**Nitrogen vacancies and their calculated maximum atomic spin moment and gap between filled and empty levels**

In this exercise we examine 9 nitrogen vacancies. The table reports their maximum atomic spin moment and gap between filled and empty levels, each calculated with HSEsol as implemented in VASP 6.6.1. All structures entered the calculations in the form obtained from an earlier relaxation with PBEsol.

```
crystal     crystal structure                                                     defect  max. spin moment of an atom (μB)  gap between filled and empty levels (eV)
Si3N4                    P31c                  N vacancy (site 2 of 4), cell of 27 atoms                              0.11                                     0.000
MgTiAlInN4               P3m1  N vacancy (next to 1 Al, 1 In and 3 Mg), cell of 31 atoms                              0.23                                     0.000
GaIn3N4                  P3m1                  N vacancy (site 1 of 4), cell of 31 atoms                              0.10                                     0.000
ScGaInN3                 P3m1        N vacancy (next to 3 In and 3 Sc), cell of 23 atoms                              0.09                                     0.000
Si3Ge3N8                  P-6                 N vacancy (next to 3 Si), cell of 27 atoms                              0.10                                     0.000
Sc2AlGaN4                P3m1                 N vacancy (next to 4 Sc), cell of 31 atoms                              0.12                                     0.532
MgSiN2                  I-42d                                N vacancy, cell of 31 atoms                              0.13                                     0.754
SiGe5N8                    Pm                  N vacancy (site 2 of 8), cell of 27 atoms                              0.22                                     0.990
AlBN2                    P3m1                  N vacancy (next to 1 B), cell of 35 atoms                              0.27                                     1.525
```

In most cases, the crystals whose maximum atomic spin moment is larger are also those whose gap between filled and empty levels is larger. Consider, as a counterexample, the N vacancy in MgTiAlInN4 and the N vacancy in Sc2AlGaN4. The maximum atomic spin moment is 0.23 μB for the N vacancy in MgTiAlInN4 and 0.12 μB for the N vacancy in Sc2AlGaN4, whereas the gap between filled and empty levels is 0.000 eV and 0.532 eV, so the gap between filled and empty levels of the N vacancy in MgTiAlInN4 is smaller despite its larger maximum atomic spin moment. Of the crystals in the table, the N vacancy in AlBN2 has the largest maximum atomic spin moment, at 0.27 μB, and the N vacancy in ScGaInN3 the smallest, at 0.09 μB.